Table of mean nearest-neighbour distance, electron affinity and ionisation energy for films with (001) faces

For 11 films with (001) faces, the mean nearest-neighbour distance, electron affinity and ionisation energy were calculated in the unnamed plane-wave code with PBEsol, and the table collects the results.

```
crystal,crystal structure,film,mean nearest-neighbour distance (Å),electron affinity (eV),ionisation energy (eV)
Li2O(001),Pnma,14.6 Å,1.9092,1.1,3.8
FeSbTe(001),P2_1/c,17.6 Å,2.4724,4.5,4.7
RhAsTe(001),–,"12 Å, As at the surface",2.4769,4.7,4.8
PtI2(001),P2_1/c,13.6 Å,2.5981,5.2,5.8
Ag2CO3(001),P2_1/m,4.9 Å,1.5468,4.3,5.8
CaC2(001),I4/mmm,12.7 Å,1.6768,4.6,6.0
NiWO4(001),P2/c,4.9 Å,1.7991,6.3,6.4
ThS2(001),Pnma,8.6 Å,2.7585,3.9,6.7
MoPbO4(001),I4_1/a,9.0 Å,1.8999,4.5,6.9
SnO2(001),Pbcn,10.5 Å,2.0218,6.7,7.3
NaMgF3(001),Pnma,8.0 Å,2.0138,2.2,8.0
```

The mean nearest-neighbour distance ranged from 1.5468 Å for Ag2CO3(001) to 2.7585 Å for ThS2(001). No clear relation between electron affinity and mean nearest-neighbour distance showed up in this table.